The table lists the maximum shift of a host atom, maximum atomic spin moment and outward shift of the neighbours of 15 point defects in crystals that contain potassium, calculated with PBEsol in VASP 6.6.1.

| crystal | crystal structure | defect | max. shift of a host atom (Å) | max. spin moment of an atom (μB) | mean outward shift of neighbours (Å) |
|---|---|---|---|---|---|
| K6MnSe4 | P6_3mc | Se vacancy (7-fold site), cell of 43 atoms | 0.13 | 4.15 | 0.13 |
| KFeCl4 | P2_1/c | Cl vacancy (site 2 of 4), cell of 23 atoms | 1.52 | 3.71 | 1.51 |
| K3NdP2O8 | P2_1/m | O vacancy (site 3 of 6), cell of 27 atoms | 0.19 | 2.85 | −0.19 |
| KFeSe2 | C2/c | Se vacancy, cell of 31 atoms | 0.32 | 2.75 | 0.28 |
| K2CoSe2O6 | R-3m | O vacancy, cell of 32 atoms | 0.27 | 2.56 | −0.25 |
| K2MoCl6 | Fm-3m | Cl vacancy, cell of 35 atoms | 0.22 | 1.83 | 0.18 |
| KLuF4 | R-3m | Lu vacancy, cell of 23 atoms | 1.69 | 0.53 | −0.07 |
| KTaO3 | cubic perovskite | Ta vacancy, cell of 34 atoms | 0.18 | 0.40 | 0.13 |
| K2Se | I4/mmm | Se-on-K antisite, +1.5% biaxial strain in the (001) plane, cell of 24 atoms | 0.44 | 0.26 | 0.09 |
| KYSO | Pmm2 | K vacancy, cell of 31 atoms | 0.56 | 0.26 | 0.00 |
| K2PdCl4 | P4/mmm | Pd vacancy, cell of 27 atoms | 0.18 | 0.22 | 0.18 |
| KNiPS4 | P4_2/mnm | K vacancy, cell of 27 atoms | 0.03 | 0.18 | −0.01 |
| KLaC4 | C2 | La vacancy, cell of 23 atoms | 1.27 | 0.13 | 0.02 |
| K3AuGe4 | Pmmn | Au-on-Ge antisite (site 2 of 2), cell of 32 atoms | 0.29 | 0.10 | −0.01 |
| KMgF3 | cubic perovskite | K vacancy, cell of 34 atoms | 0.08 | 0.05 | 0.07 |

Here the outward shift of the neighbours and the maximum atomic spin moment do not vary together in any recognizable way.